The table below gives the substitution energy, maximum gap near the Fermi level and distance to the site's neighbours of 9 aluminium-doped crystals, all calculated with PBE in VASP 6.6.1.

| crystal | crystal structure | defect | substitution energy (eV) | max. gap near the Fermi level (eV) | mean distance to neighbours (Å) |
|---|---|---|---|---|---|
| SiC | I-4m2 | Al-doped, +0.5% biaxial strain in the (001) plane, cell of 32 atoms | 1.6 | 1.3 | 1.9939 |
| BeBr2 | P3_121 | Al-doped, cell of 27 atoms | 1.4 | 2.3 | 2.5758 |
| ZnCd2S3 | P3m1 | Al-doped, cell of 24 atoms | 0.3 | 1.0 | 2.3504 |
| Sn2SeS3 | Ima2 | Al-doped, cell of 24 atoms | -0.5 | 0.6 | 2.4890 |
| Mg3ZnO4 | Cmmm | Al-doped, cell of 32 atoms | -1.0 | 2.9 | 2.0032 |
| Mg2CdAsP | P3m1 | Al-doped, cell of 30 atoms | -0.2 | 0.6 | 2.4860 |
| Si3GeO8 | Cmmm | Al-doped, cell of 24 atoms | 0.7 | 3.5 | 1.8857 |
| HfGeO4 | Cmmm | Al-doped, cell of 24 atoms | -1.9 | 2.0 | 1.9710 |
| HfNiSn | half-Heusler | Al-doped, cell of 24 atoms | 0.7 | 0.4 | 2.5979 |

The table suggests that the maximum gap near the Fermi level tends to be smaller in crystals whose distance to the site's neighbours is larger, at least as a rule. Al-doped BeBr2 goes against this: its distance to the site's neighbours is larger than that of Al-doped ZnCd2S3 (2.5758 Å against 2.3504 Å), yet its maximum gap near the Fermi level is larger (2.3 eV against 1.0 eV). The mean distance to the site's neighbours is 1.9533 Å for the 3 crystals that contain oxygen and 2.4155 Å for all the others.

All defects here are neutral, with energies given for exchange of atoms with the pure elements.